Crystals of space group Pm and their density, effective electron mass and band gap

The density, effective electron mass and band gap shown here for 8 crystals of space group Pm were not measured but calculated, with PBEsol as implemented in VASP 6.6.1. The mean atomic mass given in the table was not a result of the calculations but followed directly from the chemical formula. PBEsol commonly yields band gaps smaller than the measured ones.

<table>
<tr><th>crystal</th><th>density (g/cm³)</th><th>mean atomic mass (u)</th><th>electron mass (mₑ)</th><th>band gap (eV)</th></tr>
<tr><td>Mg7ZnCd2Te10</td><td>4.369</td><td>87</td><td>0.139</td><td>1.484</td></tr>
<tr><td>Zn3Cd2HgS6</td><td>5.127</td><td>68</td><td>0.118</td><td>0.997</td></tr>
<tr><td>GaIn3O6</td><td>6.787</td><td>51</td><td>0.154</td><td>0.845</td></tr>
<tr><td>GaIn2BN4</td><td>6.534</td><td>46</td><td>0.141</td><td>0.700</td></tr>
<tr><td>HfSiGeSnO8</td><td>6.982</td><td>44</td><td>0.323</td><td>1.968</td></tr>
<tr><td>MgSc2Ga2CdO8</td><td>4.971</td><td>35</td><td>0.363</td><td>2.430</td></tr>
<tr><td>Al3As3N8</td><td>4.187</td><td>30</td><td>0.334</td><td>1.062</td></tr>
<tr><td>ZrSi5N8</td><td>3.553</td><td>25</td><td>1.078</td><td>2.612</td></tr>
</table>

A tendency was apparent for the band gap to be larger in crystals whose effective electron mass was larger. This did not hold for GaIn3O6 and Mg7ZnCd2Te10. The effective electron mass of GaIn3O6, 0.154 mₑ, exceeded that of Mg7ZnCd2Te10, 0.139 mₑ, but the band gap of GaIn3O6 was smaller, at 0.845 eV against 1.484 eV.